Table of effective hole mass and effective electron mass for crystals that contain silicon

The following table holds results for 10 crystals that contain silicon, namely their effective hole mass and effective electron mass. These were computed with LDA in CP2K 2026.2. The calculations start from structures that were relaxed earlier with r2SCAN. No calculation is involved in the mean atomic mass, which is obtained from the formula.

| crystal | structure | hole mass (mₑ) | electron mass (mₑ) | mean atomic mass (u) |
|---|---|---|---|---|
| MgCu2SiSe4 | Pmn2_1 | 0.3 | 0.11 | 61.9 |
| CdAg2SiS4 | I-42m | 0.9 | 0.16 | 60.6 |
| Si4Ge5Sn | Cm | 0.1 | 0.23 | 59.4 |
| Si7GeSn2 | Cm | 0.2 | 0.27 | 50.7 |
| SiGe3Sn2N8 | Pm | 1.7 | 0.25 | 42.5 |
| Si7Ge3 | R3m | 0.2 | 0.26 | 41.4 |
| Si3Ge2SnN8 | Pm | 1.2 | 0.39 | 32.9 |
| Si11Ge | P3m1 | 0.2 | 0.27 | 31.8 |
| SiC | P6_3mc | 0.7 | 0.37 | 20.0 |
| SiC | R3m | 0.6 | 0.38 | 20.0 |

The effective electron mass mostly runs against the mean atomic mass, so that a higher mean atomic mass tends to come with a smaller effective electron mass. SiC (P6_3mc) and Si3Ge2SnN8 are one counterexample. The mean atomic mass of Si3Ge2SnN8 (32.9 u) is higher than that of SiC (P6_3mc) (20.0 u), but the effective electron mass of Si3Ge2SnN8 (0.39 mₑ) is larger than that of SiC (P6_3mc) (0.37 mₑ). Looking at the effective electron mass column, Si3Ge2SnN8 comes out on top with 0.39 mₑ and MgCu2SiSe4 at the bottom with 0.11 mₑ.